For 10 crystals of four elements, the table gives the bulk modulus, mean nearest-neighbour distance and density as MACE-MPA-0+D3(BJ) calculations in MACE 0.3.16 yield them.

| crystal | structure | bulk modulus (GPa) | mean nearest-neighbour distance (Å) | density (g/cm³) |
|---|---|---|---|---|
| Sc2GaInO6 | R3 | 169.1 | 2.02 | 5.330 |
| Sc2TaNbO8 | Cm | 155.9 | 1.95 | 4.890 |
| MgGaInO4 | Imma | 153.3 | 2.03 | 5.518 |
| ScZn3InO6 | R3m | 138.6 | 2.01 | 5.358 |
| CaSbAsO6 | P312 | 119.5 | 1.94 | 4.879 |
| Al2GaInP4 | P-4m2 | 90.2 | 2.39 | 3.491 |
| LuBiS2O | P4/nmm | 66.2 | 2.44 | 7.490 |
| Bi4PClO4 | C2/m | 57.1 | 2.39 | 8.416 |
| AlGa4InSb6 | Cm | 53.5 | 2.66 | 5.373 |
| Hg8Te6SeS | Pmm2 | 37.6 | 2.72 | 7.719 |

Sc2GaInO6 has the highest bulk modulus in the table, 169.1 GPa, and Hg8Te6SeS the lowest, 37.6 GPa. As a rule, the crystals with the larger mean nearest-neighbour distance show the lower bulk modulus. One exception involves Sc2GaInO6 and CaSbAsO6. Although Sc2GaInO6 has the larger mean nearest-neighbour distance, with 2.02 Å against 1.94 Å, its bulk modulus of 169.1 GPa is higher than that of CaSbAsO6, 119.5 GPa. A mean bulk modulus of 154.5 GPa characterizes the 3 crystals that contain scandium, while the remaining crystals average 82.5 GPa.